For 9 crystals that contain tungsten, the densities of states near the Fermi level were calculated with PBE. The calculations were done in GPAW 26.7.0. The table shows the results. A relaxation with LDA was done first. The calculations here use the resulting structures. The mean atomic mass follows from the formula alone. No calculation was needed for it.

\begin{tabular}{lrrr}
\hline
crystal & structure & mean atomic mass (u) & DOS within 0.2 eV of the Fermi level (states/eV per atom) \\
\hline
TiWSi4 & F222 & 57.34 & 0.32 \\
TiWO5 & Amm2 & 44.53 & 0.09 \\
ZrV2W3 & Cmmm & 124.10 & 0.91 \\
TaCo6W & P-6m2 & 89.80 & 0.91 \\
WMo & Cmmm & 139.90 & 0.53 \\
HfV2W3 & Cmmm & 138.65 & 0.95 \\
W2N & I4\_1/amd & 127.23 & 0.58 \\
TaNbWP3 & P3m1 & 91.77 & 0.35 \\
WMo3N4 & P-6m2 & 65.96 & 0.35 \\
\hline
\end{tabular}

The density of states near the Fermi level ranges from 0.09 states/eV per atom for TiWO5 to 0.95 states/eV per atom for HfV2W3. Crystals with a higher density of states near the Fermi level tend to have a higher mean atomic mass as well. This is a general trend and not a strict rule. Comparing ZrV2W3 and WMo shows an exception. The density of states near the Fermi level is higher for ZrV2W3 (0.91 states/eV per atom) than for WMo (0.53 states/eV per atom). The mean atomic mass, however, is lower for ZrV2W3 (124.10 u) than for WMo (139.90 u).